## Minimum direct gap and ionisation energy for a set of films that contain antimony

This table summarizes minimum direct gap and ionisation energy of 10 films that contain antimony, as computed at the r2SCAN level with GPAW. Prior to these calculations, the geometries were relaxed using PBE.

```
crystal	crystal structure	film	minimum direct gap (eV)	ionisation energy (eV)
In2SbP(110)	–	8 Å, Sb at the surface	0.93	4.5
Ga5Sb2As3(110)	–	10 Å, Sb at the surface	0.96	4.7
In2B2SbP3(11-20)	–	7 Å, Sb at the surface	0.85	4.8
Al2Ga2BiSbP2(11-20)	–	8 Å, Bi at the surface	1.35	5.0
In4SbAsP2(010)	Cm	10.9 Å	1.01	5.1
Ga5SbAs4(010)	Cm	8.3 Å	1.41	5.1
AlGa2SbAs2(11-20)	P3m1	8.3 Å	1.58	5.2
Ga4SbAs2P(010)	Cm	8.2 Å	1.51	5.2
AlGaSbP(11-20)	R3m	8.3 Å	1.42	5.3
AlGaSbAs(010)	Cm	4.2 Å	1.91	5.6
```

With 1.91 eV, the minimum direct gap of AlGaSbAs(010) is the largest in the set. At the other end, In2B2SbP3(11-20) has 0.85 eV. Where the ionisation energy is higher, the minimum direct gap is usually larger too. An exception is AlGaSbP(11-20), whose ionisation energy of 5.3 eV exceeds that of AlGa2SbAs2(11-20) (5.2 eV), yet whose minimum direct gap (1.42 eV) is smaller than that of AlGa2SbAs2(11-20) (1.58 eV). On average, minimum direct gap is 0.93 eV for the 3 crystals that contain indium and 1.45 eV for the rest.